Listed are 9 crystals of space group P3m1 that contain sulfur with their formation energy, mean nearest-neighbour distance and maximum zone-centre phonon frequency without LO shift, all computed at the MACE-MPA-0 level in MACE.

```
crystal      formation energy (eV/atom)  mean nearest-neighbour distance (Å)  max. phonon at Γ, no LO shift (cm⁻¹)
CdPbSeS                           −0.51                               2.7241                                265.56
Mg6TeSe4S                         −1.21                               2.5877                                350.94
Zn2Cd2TeS3                        −0.59                               2.4708                                295.99
Zn6Cd2Se3S5                       −0.72                               2.4161                                308.12
MgZn3S4                           −0.96                               2.3689                                361.27
GaAuS2                            −0.24                               2.3386                                330.70
AgSbSO                            −0.30                               2.3116                                730.19
LiYSO                             −2.34                               2.1944                                470.22
GaCuSO                            −0.80                               2.1399                                376.10
```

Where the maximum zone-centre phonon frequency without LO shift is higher, the mean nearest-neighbour distance is mostly smaller. The tendency fails for Mg6TeSe4S compared with Zn6Cd2Se3S5: maximum zone-centre phonon frequency without LO shift 350.94 cm⁻¹ against 308.12 cm⁻¹, yet mean nearest-neighbour distance 2.5877 Å against 2.4161 Å, so its mean nearest-neighbour distance is larger despite its higher maximum zone-centre phonon frequency without LO shift. Of these crystals, CdPbSeS has the largest mean nearest-neighbour distance, at 2.7241 Å, and GaCuSO the smallest mean nearest-neighbour distance, at 2.1399 Å.